Calculations with SG4 in VASP provided the densities of the 12 crystals that contain tin collected in the following table. The mean atomic mass requires no calculation of the crystal, since it is fixed by the chemical formula.

```json
[
  {"crystal": "SnO2 (P6_222)", "density (g/cm³)": 3.66, "mean atomic mass (u)": 50.2},
  {"crystal": "Cd2GeSnP4 (P1)", "density (g/cm³)": 4.76, "mean atomic mass (u)": 67.5},
  {"crystal": "Cd2GeSnP4 (Aem2)", "density (g/cm³)": 4.76, "mean atomic mass (u)": 67.5},
  {"crystal": "Cd2GeSnP4 (Fmm2)", "density (g/cm³)": 4.78, "mean atomic mass (u)": 67.5},
  {"crystal": "Cu2ZnSnSe4 (I-42m)", "density (g/cm³)": 5.75, "mean atomic mass (u)": 78.4},
  {"crystal": "SnO2 (I4_1/amd)", "density (g/cm³)": 6.05, "mean atomic mass (u)": 50.2},
  {"crystal": "CdCu2SnTe4 (I-42m)", "density (g/cm³)": 6.13, "mean atomic mass (u)": 108.6},
  {"crystal": "SnO2 (Pbca)", "density (g/cm³)": 6.54, "mean atomic mass (u)": 50.2},
  {"crystal": "PdSn (NiAs type)", "density (g/cm³)": 9.49, "mean atomic mass (u)": 112.6},
  {"crystal": "RhSn (NiAs type)", "density (g/cm³)": 9.83, "mean atomic mass (u)": 110.8},
  {"crystal": "CuAgPdSn (Pmmm)", "density (g/cm³)": 10.39, "mean atomic mass (u)": 99.1},
  {"crystal": "AuSn (rock salt)", "density (g/cm³)": 11.74, "mean atomic mass (u)": 157.8}
]
```

The density ranges from 3.66 g/cm³ for SnO2 (P6_222) to 11.74 g/cm³ for AuSn. The table shows a tendency for the mean atomic mass to increase along with the density, such that crystals with a higher density mostly have a higher mean atomic mass. SnO2 (I4_1/amd) and Cd2GeSnP4 (P1) do not follow the tendency. The density is 6.05 g/cm³ for SnO2 (I4_1/amd) and 4.76 g/cm³ for Cd2GeSnP4 (P1), so higher for SnO2 (I4_1/amd), while the mean atomic mass of SnO2 (I4_1/amd) (50.2 u) is lower than that of Cd2GeSnP4 (P1) (67.5 u). The volume per atom of Cd2GeSnP4 (P1) is 23.57 Å³, whereas that of SnO2 (I4_1/amd) is 13.79 Å³. Because density is the mean atomic mass divided by this volume, the more spacious arrangement of Cd2GeSnP4 (P1) makes it the less dense crystal even though its atoms are heavier. Although the density of SnO2 (I4_1/amd) (6.05 g/cm³) is close to that of CdCu2SnTe4 (6.13 g/cm³), the two crystals differ markedly in mean atomic mass: 50.2 u against 108.6 u. These calculations make no statement about whether the crystals can all be obtained, and certain of them are known only as computed structures.